**Computed band gap and lattice thermal conductivity at 300 K in crystals that contain indium**

In this table you will find 6 crystals that contain indium. I computed their band gap and lattice thermal conductivity at 300 K with PBEsol, running the unnamed code.

```
crystal           band gap (eV)  lattice thermal conductivity at 300 K (W/(m K))
In2SbAs (P3m1)              0.0                                             8.86
Ga2In5As7 (R3m)             0.0                                            12.50
Al3InSb4 (Amm2)             0.8                                            15.91
Ga2InP3 (Imm2)              1.2                                            44.68
Al2In3N5 (I-4m2)            0.5                                            54.47
Al3InN4 (Pmm2)              1.9                                            78.72
```

Of the crystals in the table, 3 contain aluminium. Their mean band gap is 1.1 eV, against 0.4 eV for the remaining ones. Broadly, I see lattice thermal conductivity at 300 K and band gap rising and falling together here, in the sense that a higher lattice thermal conductivity at 300 K tends to come with a larger band gap. Compare Al2In3N5 and Al3InSb4. The lattice thermal conductivity at 300 K is 54.47 W/(m K) for Al2In3N5 and 15.91 W/(m K) for Al3InSb4, the band gap 0.5 eV and 0.8 eV. Here the crystal with the higher lattice thermal conductivity at 300 K has the smaller band gap, contrary to the trend.